## Calculated values of distance to the site's neighbours and change in volume per atom for point defects in crystals that contain tin

For 8 point defects in crystals that contain tin, the distance to the site's neighbours and change in volume per atom were calculated with GFN1-xTB, using tblite. The results are collected in the following table.

| crystal | crystal structure | defect | mean distance to neighbours (Å) | change in volume (%) |
|---|---|---|---|---|
| Si5Ge6Sn | P3m1 | 16.7% C | 2.218 | -9.517 |
| GeSn4 | C2/m | As-doped, cell of 30 atoms | 2.648 | -1.130 |
| Si3GeSn4 | R3m | 25% In, +1% biaxial strain in the (0001) plane | 2.789 | 0.359 |
| Si2Ge3Sn | Cm | B-doped, cell of 36 atoms | 2.227 | -2.313 |
| Si4GeSn | P3m1 | As-doped, cell of 36 atoms | 2.545 | -1.002 |
| Ge3Sn | P3m1 | 11.1% Ga | 2.511 | -0.665 |
| Si4Ge5Sn | Imm2 | P-doped, cell of 30 atoms | 2.405 | -1.675 |
| SiSn | R3m | 20% Ga | 2.623 | 1.021 |

The largest distance to the site's neighbours in the table was that of Si3GeSn4 with 25% In, 2.789 Å, and the smallest was that of Si5Ge6Sn with 16.7% C, 2.218 Å. Crystals with a larger change in volume per atom tended to have a larger distance to the site's neighbours as well. One exception was Ge3Sn with 11.1% Ga: its change in volume per atom was larger than that of As-doped GeSn4 (-0.665 % against -1.130 %), yet its distance to the site's neighbours, 2.511 Å, was smaller than the 2.648 Å of As-doped GeSn4.